**Results for crystals that contain cadmium: minimum direct gap and effective electron mass**

We computed the minimum direct gap and effective electron mass of 6 crystals that contain cadmium at the PBE+D3(BJ) level in GPAW, and the table gathers the values. The geometries used throughout were relaxed beforehand with r2SCAN, a different method from the one used for the properties. The mean atomic mass in the table is not a calculated quantity. It follows directly from the chemical formula.

| crystal | structure | mean atomic mass (u) | minimum direct gap (eV) | electron mass (mₑ) |
|---|---|---|---|---|
| ZnCdSi2O6 | R3 | 33.0 | 3.11 | 0.31 |
| Mg3Zn3Cd2S8 | Cmm2 | 46.9 | 2.18 | 0.20 |
| CaMg2CdSe4 | Cm | 64.6 | 2.00 | 0.20 |
| CdSnO3 | Pnma | 55.8 | 0.97 | 0.16 |
| Mg3Zn3Cd2Se8 | Cmm2 | 70.4 | 1.48 | 0.13 |
| Mg3Zn3Cd2Te8 | Cmm2 | 94.7 | 1.42 | 0.12 |

The minimum direct gap ranges from 0.97 eV for CdSnO3 to 3.11 eV for ZnCdSi2O6. On the whole, the minimum direct gap rises with the effective electron mass. The trend does not hold for CdSnO3 and Mg3Zn3Cd2Se8. Although the effective electron mass of CdSnO3 is larger (0.16 mₑ versus 0.13 mₑ), its minimum direct gap (0.97 eV) is smaller than that of Mg3Zn3Cd2Se8 (1.48 eV). Going down the group in the series Mg3Zn3Cd2S8 2.18 eV, Mg3Zn3Cd2Se8 1.48 eV, Mg3Zn3Cd2Te8 1.42 eV, the minimum direct gap falls at every step.